Mean nearest-neighbour distance and density for a set of crystals that contain lead

For 13 crystals that contain lead, the mean nearest-neighbour distance and density were calculated with PBEsol using SIESTA 5.4.2. The results are collected in the following table. The mean atomic mass is not a product of the calculations. It is fixed by the chemical formula.

| crystal | mean nearest-neighbour distance (Å) | density (g/cm³) | mean atomic mass (u) |
|---|---|---|---|
| SnPbO3 (Amm2) | 2.12 | 8.762 | 74.78 |
| Pb5Te2Se3 (C2/m) | 3.10 | 8.207 | 152.81 |
| Si3Pb (P-4m2) | 2.46 | 4.944 | 72.86 |
| CaLi4Ta4PbO14 (Cmmm) | 2.03 | 7.192 | 50.95 |
| PbTe (rock salt) | 3.24 | 8.209 | 167.40 |
| Ba4PbO5 (I4/mmm) | 2.66 | 6.855 | 83.65 |
| ScPb2BiS6 (Fm-3m) | 2.68 | 5.589 | 86.07 |
| Ge9Pb (Imm2) | 2.51 | 5.704 | 86.09 |
| Ca3Hf3Pb2C2 (P-4m2) | 2.50 | 8.825 | 109.41 |
| WPb2 (P6_222) | 2.98 | 14.978 | 199.41 |
| PbS2 (Fd-3m) | 2.70 | 5.769 | 90.44 |
| Cd3Pb9Te6Se4S2 (C2/m) | 3.01 | 7.918 | 139.48 |
| SnPb3Se4 (P4/mmm) | 3.04 | 7.680 | 132.02 |

PbTe shows the largest mean nearest-neighbour distance, 3.24 Å, whereas CaLi4Ta4PbO14 shows the smallest, 2.03 Å. In most cases, a crystal with a larger mean nearest-neighbour distance also has a higher mean atomic mass. Comparing ScPb2BiS6 with Ca3Hf3Pb2C2 gives a counterexample. The mean nearest-neighbour distance is larger for ScPb2BiS6 (2.68 Å against 2.50 Å), while the mean atomic mass is lower (86.07 u against 109.41 u). With values of 2.98 Å and 3.01 Å, WPb2 and Cd3Pb9Te6Se4S2 hardly differ in mean nearest-neighbour distance. Their mean atomic mass, however, is 199.41 u and 139.48 u respectively.